# Computed maximum atomic spin moment and maximum shift of a host atom for a set of point defects in crystals that contain nickel

Listed below are 14 point defects in crystals that contain nickel, each with its maximum atomic spin moment and maximum shift of a host atom as calculated with PBE in VASP.

```
crystal	crystal structure	defect	max. spin moment of an atom (μB)	max. shift of a host atom (Å)
MnNi3	Cu3Au type	Ni-on-Mn antisite, cell of 32 atoms	3.33	0.0
FeNi6Pt	P4/mmm	Ni-on-Pt antisite, cell of 32 atoms	2.91	0.0
FeNi3	I4/mmm	Ni vacancy (site 1 of 2), cell of 31 atoms	2.86	0.1
FeCoNi	I4mm	C interstitial, cell of 28 atoms	2.65	0.1
CoNiCu4	R-3m	Ni vacancy, cell of 23 atoms	1.67	0.1
MgNiO2	R-3m	O vacancy, cell of 27 atoms	1.54	0.1
AlNi2SbO6	R3	Al vacancy, cell of 39 atoms	1.49	0.2
VNiSi	half-Heusler	Ni-on-Si antisite, cell of 24 atoms	1.04	0.1
In2Ni3S2	R-3m	Ni-on-In antisite (6-fold site), cell of 28 atoms	0.90	0.0
Ni2Pd	CdI2 type	Ni vacancy, cell of 26 atoms	0.81	0.1
V6Ni16Si7	Fm-3m	Si vacancy (site 2 of 2), cell of 28 atoms	0.76	0.1
Ni	fcc	Ni interstitial, cell of 28 atoms	0.68	0.3
InNi3	Cu3Au type	Ni vacancy, cell of 31 atoms	0.33	0.1
Al3CoNi2	Cmmm	Al vacancy (next to 2 Co and 6 Ni), cell of 23 atoms	0.04	0.0
```

Here the maximum atomic spin moment and the maximum shift of a host atom appear to vary independently of each other. Across the table, the maximum atomic spin moment is largest for the Ni-on-Mn antisite in MnNi3 (3.33 μB) and smallest for the Al vacancy in Al3CoNi2 (0.04 μB).